# Formation energy and density of states near the Fermi level across crystals of space group Pmmm that contain antimony

We calculate the formation energy and density of states near the Fermi level of 13 crystals of space group Pmmm that contain antimony with PBEsol, running VASP 6.6.1, and collect the results in this table. Unlike the other columns, the mean atomic mass follows from the formula rather than from the calculations.

```
crystal,formation energy (eV/atom),DOS within 0.2 eV of the Fermi level (states/eV per atom),mean atomic mass (u)
Ba2AuSbSe4,-0.88,0.20,113.7
LiLaCdSb2,-0.61,0.37,100.4
CsKCa2Sb2,-0.56,0.29,82.6
LiSbS2,-0.44,0.38,48.2
CaZn2SbP,-0.38,0.20,64.7
CaZn2SbN,-0.31,0.28,61.3
Ag3AuPd3Sb,-0.20,0.34,120.2
NiCuPdSb,-0.16,0.69,87.6
AgSbS2,-0.04,0.51,73.4
CaZn2BiSb,-0.03,0.40,100.3
Sn3Sb,0.00,0.54,119.5
Pb3Sb,0.02,0.57,185.8
AlIn3Sb4,0.08,0.48,107.3
```

For the 4 crystals that contain calcium, the density of states near the Fermi level averages 0.29 states/eV per atom, compared with 0.45 states/eV per atom for the rest. The data show a tendency for the density of states near the Fermi level to follow the formation energy, so crystals with a higher formation energy mostly show a higher density of states near the Fermi level. The tendency does not hold for AlIn3Sb4 and NiCuPdSb. Although AlIn3Sb4 has a higher formation energy (0.08 eV/atom, against -0.16 eV/atom for NiCuPdSb), its density of states near the Fermi level of 0.48 states/eV per atom is lower than the 0.69 states/eV per atom of NiCuPdSb. A further exception involves CaZn2SbP and LiLaCdSb2. CaZn2SbP has the higher formation energy (-0.38 eV/atom against -0.61 eV/atom), but its density of states near the Fermi level is lower (0.20 states/eV per atom against 0.37 states/eV per atom).